## Films that contain tungsten: calculated work function, mean nearest-neighbour distance, density of states near the Fermi level and surface energy

The table below lists the work function, mean nearest-neighbour distance, density of states near the Fermi level and surface energy of 10 films that contain tungsten, all calculated with PBEsol in the unnamed plane-wave code.

```
crystal       crystal structure    film  work function (eV)  mean nearest-neighbour distance (Å)  DOS within 0.2 eV of the Fermi level (states/eV per atom)  surface energy (J/m²)
TiW7(010)                  Cmmm   6.7 Å                 4.9                                2.678                                                       1.00                   3.47
WMo(010)                   Imma   8.9 Å                 4.8                                2.652                                                       0.80                   3.35
WMo2(010)                  C2/m   8.9 Å                 4.8                                2.649                                                       0.87                   3.30
Ti5Ru4W(110)             P4/mmm   8.6 Å                 4.7                                2.576                                                       0.92                   2.86
W5Mo2(100)                 Fmmm   4.7 Å                 4.3                                2.543                                                       0.95                   4.08
W2Si3Ge(010)               Cmmm   4.0 Å                 4.5                                2.509                                                       1.04                   2.37
ThWB4(010)                 Cmmm  14.4 Å                 3.1                                2.037                                                       0.36                   2.56
VWN2(100)                  Imm2   7.0 Å                 4.6                                2.035                                                       0.53                   2.98
YWO4(010)                  Cmmm  10.3 Å                 3.7                                1.993                                                       0.51                   0.64
VWO4(100)                  Cmmm  13.2 Å                 4.6                                1.881                                                       0.41                   0.98
```

In these crystals, a larger mean nearest-neighbour distance generally goes along with a larger work function. Comparing ThWB4(010) with VWO4(100) shows a departure from the tendency: ThWB4(010) has the larger mean nearest-neighbour distance (2.037 Å versus 1.881 Å) but the smaller work function (3.1 eV versus 4.6 eV). Another such case concerns W5Mo2(100) and VWN2(100). Of the two, W5Mo2(100) has the larger mean nearest-neighbour distance, 2.543 Å as opposed to 2.035 Å. Even so, its work function is smaller, with 4.3 eV for W5Mo2(100) and 4.6 eV for VWN2(100).